Table of density, lattice parameter a and lattice parameter b for crystals of space group P2 that contain oxygen

The density, lattice parameter a and lattice parameter b in this table rest on calculations with CHGNet 0.3.0 in the chgnet package and cover 11 crystals of space group P2 that contain oxygen. The formula of each crystal fixes its mean atomic mass, so this column is not a calculated result.

```
crystal     density (g/cm³)  a (Å)  b (Å)  mean atomic mass (u)
MgCuW2O8                7.1   4.72   5.76                    49
ZrHf2SiO8               7.4   4.73   5.61                    50
MgZnW2O8                7.0   4.74   5.78                    49
MgCdW2O8                7.0   4.91   5.90                    53
TaNbIn2O8               6.9   4.91   5.88                    53
MgHgW2O8                7.8   4.97   5.97                    60
HfTiV2O8                5.1   5.44   5.45                    38
Hf2TiVO8                6.3   5.50   5.51                    49
HfNbV2O8                5.4   5.51   5.51                    42
Hf2TiNbO8               6.4   5.60   5.60                    52
ZrHfTiMoO8              5.5   5.61   5.62                    45
```

No crystal here exceeds ZrHfTiMoO8 in lattice parameter a (5.61 Å), and none falls below MgCuW2O8 (4.72 Å). A higher density generally goes along with a smaller lattice parameter a in this table, although the trend is not strict.

MgHgW2O8 runs against this trend. Its density is higher than that of MgZnW2O8 (7.8 g/cm³ against 7.0 g/cm³), yet its lattice parameter a is larger (4.97 Å against 4.74 Å). The lattice parameter a climbs steadily along MgZnW2O8 4.74 Å, MgCdW2O8 4.91 Å, MgHgW2O8 4.97 Å, where a single element descends its group. Among the crystals that contain titanium, 4 in number, the lattice parameter a averages 5.54 Å. Among the rest it averages 4.93 Å.